Shear modulus and formation energy across crystals of space group P-4m2

The numbers below are calculated, not measured: shear modulus and formation energy for 8 crystals of space group P-4m2, obtained with vdW-DF-cx in SIESTA 5.4.2.

```
crystal     shear modulus (GPa)  formation energy (eV/atom)
SiSnC2                      118                        0.38
HfSnC2                       47                        0.32
GeSnPb2                      15                        0.26
GaTlSb2                      17                        0.06
AlTlSb2                      20                        0.05
In2SbP                       23                       −0.08
Al2SbAs                      32                       −0.30
Al3CuP2Te2                   31                       −0.39
```

In this set, SiSnC2 has the highest shear modulus, 118 GPa, and GeSnPb2 the lowest, 15 GPa. There is no clear trend linking shear modulus and formation energy among the entries here. The mean shear modulus is 60 GPa for the 3 crystals that contain tin and 25 GPa for all the others.